Results for mean nearest-neighbour distance, density and formation energy of crystals of space group Pmm2

In the table that follows, 8 crystals of space group Pmm2 are listed together with their mean nearest-neighbour distance, density and formation energy, as calculated with PET-OMAD-S in UPET 0.3.1. The column of mean atomic masses is derived from the formulae and does not depend on the calculations.

| crystal | mean atomic mass (u) | mean nearest-neighbour distance (Å) | density (g/cm³) | formation energy (eV/atom) |
|---|---|---|---|---|
| HfTi2Nb3N6 | 53 | 2.15 | 8.5 | -1.5771 |
| ZrTiW2Si4 | 77 | 2.56 | 8.3 | -0.3308 |
| AlIn3As2P2 | 73 | 2.49 | 4.8 | -0.2628 |
| VWC2 | 65 | 2.13 | 11.1 | -0.2621 |
| HfTi | 113 | 2.79 | 9.8 | 0.0130 |
| AlCu6Pb | 77 | 2.54 | 9.5 | 0.0193 |
| Al3Ga3Sb5N | 76 | 2.51 | 5.0 | 0.0323 |
| SiSnPbC | 92 | 2.36 | 6.8 | 0.8708 |

The values of the formation energy are scattered without apparent order when they are set against the density.